## Calculated ionisation energy, band gap, electron affinity and energy above the bulk for sheets that contain tellurium

The table below lists the ionisation energy, band gap, electron affinity and energy above the bulk of 16 sheets that contain tellurium. All values were calculated with rev-vdW-DF2 in VASP.

```
crystal              form  ionisation energy (eV)  band gap (eV)  electron affinity (eV)  energy above the bulk (J/m²)
PbPTe3       single layer                   5.303            1.0                    4.29                          0.26
ScSiTe3          2 layers                   5.469            0.5                    4.95                          0.30
SnTe             2 layers                   4.495            0.2                    4.26                          0.30
CrSiTe3          2 layers                   5.179            0.5                    4.73                          0.32
Bi2Sb2Te5S       2 layers                   5.154            0.4                    4.74                          0.34
BiSb3Te2Se4  single layer                   5.780            0.9                    4.93                          0.34
Sc4Te5Se     single layer                   5.527            0.5                    5.08                          0.34
Bi3SbTe6     single layer                   5.462            0.9                    4.59                          0.35
ZnBi2Te4         2 layers                   4.979            0.3                    4.65                          0.35
BiSbTeSe2    single layer                   5.812            0.9                    4.95                          0.36
BiSb5Te9     single layer                   5.226            0.7                    4.50                          0.36
Sb4Te5Se     single layer                   5.136            0.6                    4.54                          0.36
BiSbTe3      single layer                   5.304            0.8                    4.53                          0.37
PbSb2Te4         2 layers                   4.963            0.4                    4.58                          0.37
Hg4TeSO8     single layer                   7.171            2.1                    5.09                          0.45
CdMoTeO6     single layer                   8.243            3.2                    5.03                          0.45
```

Broadly, the ionisation energy follows the band gap: a larger band gap mostly goes with a higher ionisation energy. Compare PbPTe3 with Sc4Te5Se: the band gap of PbPTe3 is larger (1.0 eV against 0.5 eV), while its ionisation energy is lower (5.303 eV against 5.527 eV). This runs against the tendency. Comparing BiSb5Te9 with ScSiTe3 gives one more exception: BiSb5Te9 has a larger band gap, 0.7 eV against 0.5 eV, yet a lower ionisation energy, 5.226 eV against 5.469 eV. The highest ionisation energy in the table belongs to CdMoTeO6 (8.243 eV). The lowest ionisation energy belongs to SnTe (4.495 eV).